**Maximum zone-centre phonon frequency without LO shift, formation energy, lattice parameter a and elastic constant C33 of crystals of space group R3m**

Each row gives the maximum zone-centre phonon frequency without LO shift, formation energy, lattice parameter a and elastic constant C33 of one of 9 crystals of space group R3m, as calculated with WC in SIESTA 5.4.2.

```
crystal      max. phonon at Γ, no LO shift (cm⁻¹)  formation energy (eV/atom)   a (Å)  C33 (GPa)
GeTe                                       122.89                      −0.122  4.2078      72.42
Zn2AsI                                     266.47                      −0.242  4.1906      47.46
Zn3Cd2Se2S3                                332.57                      −0.634  4.0088     111.27
ZnAlSbSe                                   344.83                      −0.335  4.2392     101.86
Al2SbAs                                    358.40                      −0.279  4.2012     121.78
Al2AsP                                     421.85                      −0.529  3.9635     149.84
GePb2C                                     435.38                       1.045  4.0957      96.95
ZnAlPSe                                    445.36                      −0.590  3.9394     140.07
MgGeN2                                     800.19                      −0.573  3.2298     289.63
```

Where the maximum zone-centre phonon frequency without LO shift is higher, the elastic constant C33 is mostly higher too. An exception: GePb2C, with maximum zone-centre phonon frequency without LO shift 435.38 cm⁻¹, has an elastic constant C33 of 96.95 GPa, while Zn3Cd2Se2S3, with maximum zone-centre phonon frequency without LO shift 332.57 cm⁻¹, has 111.27 GPa. So GePb2C has the higher maximum zone-centre phonon frequency without LO shift, but its elastic constant C33 is lower.